**Calculated band gap, mean nearest-neighbour distance and density of crystals of space group P-4m2**

Listed here are 11 crystals of space group P-4m2 with their band gap, mean nearest-neighbour distance and density. The values come from calculations with LDA, run in CP2K. The mean atomic mass is not a calculated result. It follows from the chemical formula.

| crystal | band gap (eV) | mean atomic mass (u) | mean nearest-neighbour distance (Å) | density (g/cm³) |
|---|---|---|---|---|
| SiGe2C | 0.0 | 46 | 2.117 | 4.9 |
| Zr2CuSb3 | 0.0 | 102 | 2.846 | 8.0 |
| SiSn3 | 0.0 | 96 | 2.636 | 5.5 |
| CrCuTe2 | 0.0 | 93 | 2.546 | 6.0 |
| MnFeTe2 | 0.0 | 91 | 2.546 | 7.3 |
| Ge3Sn | 0.0 | 84 | 2.489 | 5.7 |
| KYCdN2 | 0.2 | 54 | 2.420 | 4.2 |
| Y2AlInN4 | 0.3 | 47 | 2.099 | 5.5 |
| YInN2 | 0.6 | 58 | 2.188 | 5.9 |
| ScInN2 | 1.3 | 47 | 2.094 | 5.4 |
| TiSi2SnO8 | 3.9 | 29 | 1.642 | 2.3 |

Crystals with a higher density tend to have a higher mean atomic mass as well. Against the trend, YInN2 combines a higher density than SiSn3 (5.9 g/cm³ versus 5.5 g/cm³) with a lower mean atomic mass (58 u versus 96 u). That SiSn3 is less dense than YInN2 while having heavier atoms follows from the volumes. Each atom of SiSn3 takes up 29.233 Å³, each atom of YInN2 16.304 Å³, and density is the mean atomic mass divided by this volume. Zr2CuSb3 shows the highest density in the table (8.0 g/cm³), while TiSi2SnO8 shows the lowest (2.3 g/cm³).